### Computed electron affinity, band gap and ionisation energy for a set of films that contain nitrogen

Listed below are 14 films that contain nitrogen with their electron affinity, band gap and ionisation energy, as obtained from LDA calculations in GPAW. The geometries are those obtained from an earlier relaxation with r2SCAN.

```
crystal           crystal structure    film  electron affinity (eV)  band gap (eV)  ionisation energy (eV)
ScGaN2(11-20)                  P3m1   6.7 Å                     2.8          1.952                     4.7
Al2GaN3(11-20)                P-3m1   8.7 Å                     4.4          0.598                     5.0
AlB3P2N2(010)                    Cm   7.6 Å                     4.3          0.754                     5.1
Al2PN(11-20)                    R3m   8.7 Å                     4.4          0.717                     5.2
AlN(001)                  rock salt   6.1 Å                     1.8          3.316                     5.2
Al2GaB3N6(10-10)               P31m  12.8 Å                     2.7          2.575                     5.3
InN(10-10)                 wurtzite   9.2 Å                     5.1          0.325                     5.5
GaBN2(11-20)                   P3m1   5.7 Å                     3.6          1.900                     5.5
Ga2AsN(11-20)                   R3m   3.6 Å                     3.7          1.969                     5.7
Ga3AlN4(010)                     Cm   4.7 Å                     4.4          1.416                     5.8
Si3N4(0001)                  P6_3/m   7.3 Å                     4.1          1.892                     6.0
Al5GaN6(10-10)                 P31m  14.1 Å                     3.1          3.007                     6.1
GaAlN2(11-20)                  P3m1   6.3 Å                     3.9          2.265                     6.1
AlGa2N3(100)                 Cmc2_1  14.2 Å                     3.9          2.381                     6.2
```

The electron affinity ranges from 1.8 eV for AlN(001) to 5.1 eV for InN(10-10). For most crystals in the table, a larger band gap is accompanied by a smaller electron affinity. Against this tendency, the electron affinity of AlGa2N3(100) (3.9 eV) is larger than that of ScGaN2(11-20) (2.8 eV), even though the band gap of AlGa2N3(100) (2.381 eV) is larger than that of ScGaN2(11-20) (1.952 eV).